The table below gives the change in volume per atom and distance to the site's neighbours for 19 point defects in crystals that contain platinum. All values were obtained from MACE-MPA-0 calculations carried out in MACE.

```
crystal,crystal structure,defect,change in volume (%),mean distance to neighbours (Å)
Ni2Pt,P-3m1,"12.5% Ag, −3% biaxial strain in the (0001) plane",3.29,2.637
PdPtSi2,Pmc2_1,"Bi-doped, cell of 32 atoms",3.25,2.797
BaPt,NiAs type,25% Al,3.11,2.449
PtS,P4_2/mmc,"Sb-doped, cell of 32 atoms",2.02,2.622
Pt8Si7Ge,Pm,14.3% As,1.89,2.709
Zn3Pt3Sn2,Pmm2,16.7% Al,1.14,2.937
Fe6Co6NiPt,P4mm,8.33% Ru,0.93,2.710
Ni4Pt4Si5Ge3,Pm,12.5% Ga,0.63,2.719
Ti2GaPt2Sb,I-42d,"Nb-doped, cell of 24 atoms",0.41,2.911
AlPt,P2_13,12.5% Ga,0.40,2.645
Fe9CoPt2,P2/m,5.56% Mn,0.31,2.753
PdPtGe,Pm,11.1% Zn,0.28,2.822
Al2Pt,antifluorite,6.25% Zn,0.09,2.605
Ga2Pt,I4/mmm,"Ge-doped, −0.8% biaxial strain in the (001) plane, cell of 24 atoms",-0.01,2.581
AgPt3,Cu3Au type,3.7% Ga,-0.12,2.798
Cu3Pt2Ir,P3m1,12.5% Ga,-0.17,2.697
Pt2Ge,P-62m,5.56% Pd,-0.19,2.755
Pt8Si5Ge3,Pm,"Ga-doped, cell of 32 atoms",-0.22,2.705
PtMo3,Pm-3n,"Co-doped, cell of 32 atoms",-0.79,2.754
```

We find no evident connection between the distance to the site's neighbours and the change in volume per atom for this set of crystals. The distance to the site's neighbours of Pt8Si7Ge with 14.3% As (2.709 Å) is close to that of Ga-doped Pt8Si5Ge3 (2.705 Å), while the change in volume per atom of Pt8Si7Ge with 14.3% As (1.89 %) departs clearly from that of Ga-doped Pt8Si5Ge3 (-0.22 %). The largest change in volume per atom in the table belongs to Ni2Pt with 12.5% Ag (3.29 %) and the smallest change in volume per atom to Co-doped PtMo3 (-0.79 %).